Results for crystals with the wurtzite structure: elastic constant C12 and lattice parameter c

Here are 9 crystals with the wurtzite structure with their elastic constant C12 and lattice parameter c, calculated with PET-OMAD-S+D3(BJ) using UPET. As for the mean atomic mass, that is taken from the formula rather than calculated.

```
crystal  C12 (GPa)  mean atomic mass (u)  c (Å)
CdTe          39.2                   120   7.45
AlSb          39.7                    74   7.07
InAs          47.8                    95   6.99
CdSe          50.6                    96   6.96
InP           52.7                    73   6.75
AlAs          53.8                    51   6.53
CdS           58.4                    72   6.66
InN          113.4                    64   5.68
AlN          139.2                    20   4.95
```

Looking at elastic constant C12, AlN comes out highest at 139.2 GPa and CdTe lowest at 39.2 GPa. On the whole, the lattice parameter c falls as the elastic constant C12 rises in this table. CdS doesn't follow this. Its elastic constant C12 is higher than that of AlAs (58.4 GPa against 53.8 GPa), yet its lattice parameter c, 6.66 Å, is larger than the 6.53 Å of AlAs. With one element moving down its group, as in CdS 58.4 GPa, CdSe 50.6 GPa, CdTe 39.2 GPa, the elastic constant C12 falls throughout.